Crystals that contain calcium: calculated formation energy, shear modulus and elastic constant C12

The table contains 10 crystals that contain calcium. For each crystal it shows the formation energy, shear modulus and elastic constant C12, calculated with SevenNet-l3i5 in SevenNet.

```
crystal,structure,formation energy (eV/atom),shear modulus (GPa),C12 (GPa)
Ca3Hf4SnO12,Im-3,-3.1471,83.29,107.1
Ca2TiRuO6,P4/mmm,-2.3802,73.54,149.0
CaSc2ZrO6,R3,-3.3746,66.20,130.7
SrCa3O4,R-3m,-2.8816,63.25,55.3
Ba4CaO5,I4/m,-2.5370,37.25,45.8
Ca3SnO,Pm-3m,-1.6303,32.08,38.8
Ca2SiCO6,R32,-2.4815,29.36,57.1
CaZn3O4,P3m1,-1.7283,23.42,87.2
CaCuH3,cubic perovskite,-0.3097,16.97,58.3
Na4CaCS,P-6m2,-0.0254,5.93,41.8
```

The formation energy is highest for Na4CaCS, at −0.0254 eV/atom, and lowest for CaSc2ZrO6, at −3.3746 eV/atom. As a rule of thumb for this table, the higher the shear modulus, the lower the formation energy. Not every pair of crystals follows it. Ca2TiRuO6 and SrCa3O4 do not follow this tendency. Ca2TiRuO6 has the higher shear modulus (73.54 GPa against 63.25 GPa), but its formation energy is higher (−2.3802 eV/atom against −2.8816 eV/atom). These calculations say nothing about whether every crystal listed can actually be made. Some are known only from calculations.